## Computed mean nearest-neighbour distance, density and formation energy for a set of crystals of three elements

The table lists the mean nearest-neighbour distance, density and formation energy of 9 crystals of three elements, calculated with r2SCAN in VASP 6.6.1.

| crystal | mean nearest-neighbour distance (Å) | density (g/cm³) | formation energy (eV/atom) |
|---|---|---|---|
| SnPbTe2 (P4/mmm) | 3.22 | 7.2 | −0.3872 |
| TaPt2Si3 (Pmc2_1) | 2.46 | 11.9 | −0.6280 |
| La9Pd4Pt2 (P1) | 3.00 | 8.1 | −0.8189 |
| NaLiSe2 (P6_3/mmc) | 2.68 | 3.5 | −0.9804 |
| TiZnN2 (I-42d) | 1.95 | 4.9 | −1.0878 |
| SrAuO2 (P4/mmm) | 2.26 | 8.7 | −1.6196 |
| Zn2GeO4 (I-42d) | 1.82 | 5.2 | −1.7623 |
| NaNbO3 (R3c) | 1.99 | 4.6 | −2.8001 |
| HfNb3O8 (R-3m) | 2.13 | 7.8 | −2.8976 |

- A tendency is seen for the formation energy to be higher where the mean nearest-neighbour distance is larger.
- Against this tendency, the formation energy of HfNb3O8 (−2.8976 eV/atom) is lower than that of TiZnN2 (−1.0878 eV/atom), even though the mean nearest-neighbour distance of HfNb3O8 (2.13 Å) is larger than that of TiZnN2 (1.95 Å).
- Of all entries, SnPbTe2 has the largest mean nearest-neighbour distance, at 3.22 Å, and Zn2GeO4 the smallest, at 1.82 Å.